## Computed density of states near the Fermi level and work function for films with (100) faces

Each row is one of 13 films with (100) faces, and the columns give its density of states near the Fermi level and work function as calculated with PBE using CP2K. The structures used here come from an earlier relaxation with PBEsol, a different method.

```
crystal        crystal structure    film  DOS within 0.2 eV of the Fermi level (states/eV per atom)  work function (eV)
Ag3Sn(100)                  Pmmn   9.6 Å                                                      0.265               4.456
CuAu(100)                   Pmmn   7.0 Å                                                      0.300               4.823
TaNbC2(100)                 C2/m  11.0 Å                                                      0.379               4.039
NiSi(100)                   Pmmn  10.4 Å                                                      0.380               4.799
ZrHfSi2(100)              P2_1/c  12.2 Å                                                      0.465               4.408
CoNi2Si6(100)             I4/mmm   5.7 Å                                                      0.488               5.036
Al3NiRu(100)                I4mm   6.1 Å                                                      0.495               4.097
ZrHfN2(100)                 Pmmn   7.9 Å                                                      0.520               3.766
InNi2Sb(100)              Pmn2_1   7.6 Å                                                      0.543               4.402
NbVS4(100)                  Cmmm  16.4 Å                                                      0.724               5.217
TiNiSi(100)                 Pnma   6.1 Å                                                      0.765               4.643
NbAl2Ni(100)               I-4m2   7.5 Å                                                      0.883               4.128
VNi3(100)                 I4/mmm   3.5 Å                                                      1.534               4.694
```

Knowing the work function of a crystal here tells you little about its density of states near the Fermi level. VNi3(100) has the highest density of states near the Fermi level, 1.534 states/eV per atom, and Ag3Sn(100) the lowest, 0.265 states/eV per atom.